This entry holds the band gaps of 10 crystals of space group Amm2 that contain oxygen, as calculated with PBE+U in SIESTA. Structural relaxation was done beforehand with PBE. The mean atomic mass needs no calculation, since it follows from the formula of each crystal.

```
crystal        band gap (eV)  mean atomic mass (u)
GeSnO3                 0.827                  47.9
TiGeO3                 2.253                  33.7
ZrTiPb2O6              2.277                  64.9
BaSrTi2O6              2.418                  41.7
HfGeO3                 2.505                  59.8
ZrGeO3                 2.507                  42.4
KLaTi2O6               2.512                  37.0
Ba4ZrHfTi2O12          2.668                  55.3
BaTiO3                 2.703                  46.6
Zr3TiO8                3.152                  37.5
```

Band gap and mean atomic mass do not appear to be connected in any clear way here. For the 7 entries that contain titanium, the mean band gap is 2.569 eV. The remaining entries give 1.946 eV. The largest band gap in the table belongs to Zr3TiO8 (3.152 eV), the smallest to GeSnO3 (0.827 eV).